**Calculated formation energy and minimum direct gap for crystals of space group P3m1**

This brief covers 9 crystals of space group P3m1. The formation energy and minimum direct gap in the table come from my PBE+D3(BJ) calculations in VASP 6.6.1.

| crystal | formation energy (eV/atom) | minimum direct gap (eV) |
|---|---|---|
| Mo4Te2Se3S3 | −0.66 | 0.65 |
| In4SeS3 | −0.55 | 0.67 |
| In4I3Cl | −0.61 | 1.42 |
| Be2SbI | 0.11 | 0.25 |
| In8Te3Se3S2 | −0.40 | 0.16 |
| GaTlS2 | −0.40 | 0.25 |
| Zr4HfSe5S5 | −1.50 | 0.71 |
| Ga4Te3Se | −0.35 | 0.28 |
| WMoTe2S2 | −0.53 | 1.35 |

- Crystals with a higher formation energy mostly have a smaller minimum direct gap, though not in every case.
- WMoTe2S2 and Mo4Te2Se3S3 do not fit the tendency. With −0.53 eV/atom against −0.66 eV/atom, WMoTe2S2 has the higher formation energy, while its minimum direct gap of 1.35 eV is larger than the 0.65 eV of Mo4Te2Se3S3.
- The crystals that contain sulfur, 6 in number, average −0.67 eV/atom in formation energy, while the rest average −0.28 eV/atom.

Whether each crystal here can actually be made is beyond what these calculations show. Some exist only on paper.